Listed below are the volume per atom, Fermi velocity and Drude plasma energy of 20 crystals of three elements. None of the values is taken from experiment: each was calculated with PBE, with VASP 6.6.1 used for the runs.

| crystal | volume per atom (Å³) | mean Fermi velocity (×10⁵ m/s) | Drude plasma energy (eV) |
|---|---|---|---|
| Zn2CuAu (Heusler) | 14.75 | 13.62 | 9.054 |
| AlPtIr (P3m1) | 14.71 | 7.06 | 6.007 |
| CoNi2Cu (P-6m2) | 11.15 | 2.77 | 6.149 |
| CoNiSi2 (P4/mmm) | 11.00 | 3.96 | 5.347 |
| Co2NiRh (R-3m) | 11.97 | 2.88 | 6.371 |
| HfTaC2 (R-3m) | 11.81 | 7.38 | 6.231 |
| HfTiSi (half-Heusler) | 20.34 | 1.68 | 3.492 |
| Fe2NiPt (P3m1) | 12.96 | 2.87 | 5.815 |
| CoNi2Ru (Cmmm) | 11.79 | 2.59 | 5.769 |
| Co2NiRh (P3m1) | 11.92 | 2.90 | 5.711 |
| Ni2PdPt (I4/mmm) | 13.30 | 2.55 | 5.977 |
| Fe2NiPt (Cmmm) | 12.77 | 4.22 | 5.891 |
| TiAl2Ag (P3m1) | 16.81 | 2.31 | 3.632 |
| AlCo2Mo (P4/mmm) | 12.24 | 3.74 | 4.541 |
| NiAgSn2 (P-3m1) | 20.45 | 7.53 | 6.261 |
| AlCoNi2 (R3m) | 11.63 | 2.15 | 4.739 |
| Mn2AlW (Heusler) | 12.80 | 2.31 | 3.083 |
| LiZnPd2 (Heusler) | 13.87 | 10.18 | 6.107 |
| ZrTaC2 (P4/mmm) | 12.03 | 7.38 | 6.283 |
| NiCuIr2 (I4/mmm) | 13.07 | 2.71 | 5.277 |

As a rule, though not without exceptions, the Fermi velocity is higher for those crystals whose Drude plasma energy is higher. If Ni2PdPt is compared with AlCo2Mo, the tendency is seen to be reversed. The Drude plasma energy of Ni2PdPt (5.977 eV) is higher than that of AlCo2Mo (4.541 eV), whereas its Fermi velocity (2.55 ×10⁵ m/s) is lower than that of AlCo2Mo (3.74 ×10⁵ m/s). With Drude plasma energy values of 6.149 eV and 6.107 eV, CoNi2Cu and LiZnPd2 are nearly matched, but the Fermi velocity of CoNi2Cu (2.77 ×10⁵ m/s) differs clearly from that of LiZnPd2 (10.18 ×10⁵ m/s). Of the crystals listed, Zn2CuAu has the highest Drude plasma energy (9.054 eV), while Mn2AlW has the lowest Drude plasma energy (3.083 eV).